Band gap and electron affinity for films that contain sulfur

For 10 films that contain sulfur, the band gap and electron affinity were calculated with PBE in SIESTA 5.4.2. The values are given below. Relaxation of the structures had been done with r2SCAN in advance.

```
crystal         crystal structure    film  band gap (eV)  electron affinity (eV)
BiS2(001)                    C2/m  13.2 Å           1.22                     3.8
CuSbS2(100)                  Pnma  12.0 Å           0.27                     4.8
BaSnS2(010)                P2_1/c  12.5 Å           1.98                     1.6
ZnCdSeS(11-20)                R3m   6.0 Å           2.07                     3.8
Zn2SeS(11-20)                P3m1   3.9 Å           3.55                     2.5
KYS2(11-20)                  R-3m   8.1 Å           2.47                     1.9
NaLuS2(11-20)                R-3m   7.7 Å           2.51                     2.3
BaTeS2(100)               P-42_1m  10.8 Å           1.03                     4.0
ZnHg2TeS2(100)               Imm2   4.3 Å           2.05                     3.5
InCuSeS(010)                   Cc   4.0 Å           1.64                     3.7
```

Band gap: maximum for Zn2SeS(11-20) (3.55 eV), minimum for CuSbS2(100) (0.27 eV). A tendency is seen for the band gap to be smaller in crystals whose electron affinity is larger.

An exception is Zn2SeS(11-20): its electron affinity is larger than that of BaSnS2(010) (2.5 eV against 1.6 eV), yet its band gap is larger (3.55 eV against 1.98 eV). Averaged over the 3 crystals that contain zinc, the band gap is 2.56 eV. Over the remaining crystals it is 1.59 eV.